**Calculated maximum shift of a host atom and defect formation energy for point defects in crystals that contain selenium**

The table lists the maximum shift of a host atom and defect formation energy of 11 point defects in crystals that contain selenium, calculated with PBE in the unnamed code.

| crystal | crystal structure | defect | max. shift of a host atom (Å) | defect formation energy (eV) |
|---|---|---|---|---|
| Mg4TeSe3 | R3m | Se vacancy (site 1 of 3), −3% biaxial strain in the (0001) plane, cell of 31 atoms | 0.4 | 4.0 |
| TiSeS | – | S vacancy, sheet, cell of 35 atoms | 0.4 | 1.8 |
| Al3GaIn4Se12 | R3 | In vacancy (site 1 of 4), cell of 39 atoms | 0.3 | 3.7 |
| Ti5Se4 | I4/m | Se interstitial, cell of 28 atoms | 1.6 | 5.3 |
| Bi2Se2O | – | Bi vacancy (4-fold site), sheet, cell of 19 atoms | 2.2 | 3.3 |
| Ge3SnTe2Se2 | Pm | Sn-on-Te antisite (6-fold site), cell of 32 atoms | 0.2 | 1.4 |
| ZnCd3Te2Se2 | P3m1 | Cd-on-Se antisite (next to 1 Cd and 3 Zn), cell of 32 atoms | 0.3 | 2.8 |
| ZnCd3Se3S | R3m | Zn vacancy, cell of 31 atoms | 0.1 | 3.5 |
| EuY2Se4 | I-42d | Eu vacancy, cell of 27 atoms | 0.1 | 4.1 |
| GaSe | – | Se-on-Ga antisite, sheet, cell of 64 atoms | 0.6 | 3.8 |
| InCuSe2 | P-4m2 | Se vacancy, cell of 31 atoms | 0.6 | 1.9 |

Knowing the defect formation energy of a crystal in this table does not allow a useful estimate of its maximum shift of a host atom. Energies of the defects refer to the neutral state and to exchange of atoms with the pure elements.